Calculated band gaps for crystals that contain rubidium

For 7 crystals that contain rubidium, I calculated band gaps with PBEsol+D3(BJ) in VASP 6.6.1, and the table collects them. For the structures themselves, a prior relaxation with r2SCAN was used. Unlike the other columns, the mean atomic mass follows from the formula alone.

| crystal | structure | band gap (eV) | mean atomic mass (u) |
|---|---|---|---|
| Rb2KAsF6 | Fm-3m | 4.487 | 39.89 |
| Rb2KAsClF5 | I4mm | 4.337 | 41.54 |
| CsRbBr2O6 | R3m | 3.980 | 47.42 |
| RbBrO3 | R3m | 3.846 | 42.67 |
| Rb2KAsCl5F | I4mm | 3.433 | 48.12 |
| Rb2KAsCl3F3 | Fmm2 | 3.393 | 44.83 |
| Rb2KAsCl6 | Fm-3m | 3.376 | 49.77 |

In general, a higher mean atomic mass goes with a smaller band gap in this table. Compare CsRbBr2O6 with RbBrO3: CsRbBr2O6 has the higher mean atomic mass, 47.42 u against 42.67 u, while its band gap of 3.980 eV is larger than the 3.846 eV of RbBrO3. Averaged over the 4 crystals that contain chlorine, the band gap is 3.635 eV, compared with 4.104 eV for the rest. The largest band gap in the table belongs to Rb2KAsF6 at 4.487 eV, and the smallest to Rb2KAsCl6 at 3.376 eV.